## A survey of films that contain germanium: computed minimum direct gap and ionisation energy

The following table reports calculated values of the minimum direct gap and ionisation energy for 12 films that contain germanium, obtained at the rSCAN level in VASP. Before these calculations, all structures were relaxed using PBEsol.

| crystal | crystal structure | film | minimum direct gap (eV) | ionisation energy (eV) |
|---|---|---|---|---|
| TiPtGe(110) | half-Heusler | 12.5 Å | 0.241 | 4.47 |
| Si2GeSn(11-20) | R3m | 8.2 Å, H-capped | 1.427 | 4.77 |
| Si3Ge(100) | Fmm2 | 11.7 Å, H-capped | 1.107 | 4.73 |
| SiGeO4(010) | Cmmm | 15.3 Å | 2.738 | 8.09 |
| Si2GeN4(010) | P2_1/m | 7.4 Å | 1.291 | 6.15 |
| Ge2SnSe3(11-20) | P3m1 | 8.0 Å | 0.955 | 4.95 |
| SiGe(001) | Pmma | 22.2 Å, H-capped | 0.890 | 4.71 |
| ZnGeN2(100) | Pna2_1 | 8.2 Å | 1.504 | 5.77 |
| Ge2SnTe2Se(11-20) | P3m1 | 4.2 Å | 0.958 | 4.78 |
| Ge5Te3S2(010) | Cm | 8.0 Å | 0.952 | 4.96 |
| GeSnSb2Te3Se2(010) | Cm | 11.8 Å | 0.685 | 4.66 |
| GeO2(100) | rutile | 8.9 Å | 2.809 | 8.96 |

Taken together, the entries show the minimum direct gap growing with the ionisation energy in most cases, so that a higher ionisation energy mostly goes with a larger minimum direct gap. A counterexample is provided by Ge5Te3S2(010), whose ionisation energy is higher than that of Si2GeSn(11-20) (4.96 eV against 4.77 eV) while its minimum direct gap is smaller (0.952 eV against 1.427 eV). The ionisation energy spans the range from 4.47 eV for TiPtGe(110) to 8.96 eV for GeO2(100).